The table covers 13 crystals that contain beryllium. Each row gives the band gap, shear modulus, bulk modulus and effective electron mass as calculated with PBEsol in the unnamed plane-wave code.

| crystal | structure | band gap (eV) | shear modulus (GPa) | bulk modulus (GPa) | electron mass (mₑ) |
|---|---|---|---|---|---|
| BeAg2SnSe4 | I-4 | 0.364 | 18.6 | 59.85 | 0.06 |
| BeHg2S3 | Imm2 | 0.532 | 25.0 | 69.17 | 0.10 |
| BeCd2Se3 | P3m1 | 0.856 | 18.7 | 56.02 | 0.10 |
| Mg2Be2TeSe3 | R3m | 0.919 | 22.5 | 53.23 | 0.20 |
| BeAl2SiAs4 | I-42m | 1.050 | 46.6 | 75.93 | 0.35 |
| BeAgN | P2_1/c | 1.095 | 39.9 | 117.16 | 0.41 |
| BeCu2SiSeS3 | Cm | 1.166 | 40.9 | 91.79 | 0.40 |
| KBeN | Cmce | 1.536 | 46.1 | 54.89 | 0.41 |
| ZnBe2CdTeSe3 | Cm | 1.619 | 31.1 | 62.80 | 0.16 |
| ZnBe2CdSe4 | Cm | 1.824 | 32.4 | 66.87 | 0.16 |
| Mg3Be2CdTe6 | Cm | 2.066 | 16.8 | 42.70 | 0.17 |
| Mg4BeCdTe6 | Cm | 2.129 | 14.0 | 39.92 | 0.16 |
| CaBeO4 | P2_1/c | 2.271 | 58.0 | 135.25 | 1.45 |

There is a tendency for the bulk modulus to be higher where the shear modulus is higher. KBeN and BeHg2S3 go against this: the shear modulus of KBeN is higher (46.1 GPa against 25.0 GPa), yet its bulk modulus is lower (54.89 GPa against 69.17 GPa). The 3 crystals that contain magnesium have a mean bulk modulus of 45.28 GPa, against 78.97 GPa for the rest. Whether every one of these crystals can actually be made is not something these calculations tell you. Some are known only on paper.